### Mean nearest-neighbour distance, maximum zone-centre phonon frequency without LO shift, minimum optical phonon frequency and band gap of crystals of space group Immm that contain sulfur

Here 6 crystals of space group Immm that contain sulfur appear with their mean nearest-neighbour distance, maximum zone-centre phonon frequency without LO shift, minimum optical phonon frequency and band gap, each computed with PBE using VASP.

| crystal | mean nearest-neighbour distance (Å) | max. phonon at Γ, no LO shift (cm⁻¹) | min. optical phonon at Γ (cm⁻¹) | band gap (eV) |
|---|---|---|---|---|
| Rb2PtS2 | 2.81 | 332 | 53.39 | 1.175 |
| MgPb2SeS2 | 2.83 | 207 | 37.09 | 0.557 |
| Pb5Se4S | 3.07 | 180 | -35.86 | 0.444 |
| Mg2ZnS3 | 2.58 | 285 | 54.78 | 1.398 |
| Pb5SeS4 | 3.00 | 217 | 12.48 | 0.467 |
| Ge2SnS3 | 2.73 | 209 | -121.61 | 0.000 |

The band gap peaks at 1.398 eV for Mg2ZnS3 and bottoms out at 0.000 eV for Ge2SnS3. Sorting by the minimum optical phonon frequency gives exactly the same order as sorting by the band gap, without exception.

We expect the band gaps from PBE to fall below the measured ones, as they usually do. Some frequencies in the table carry a minus sign. The sign stands for an imaginary frequency, and an imaginary frequency means that this form of the structure is not stable.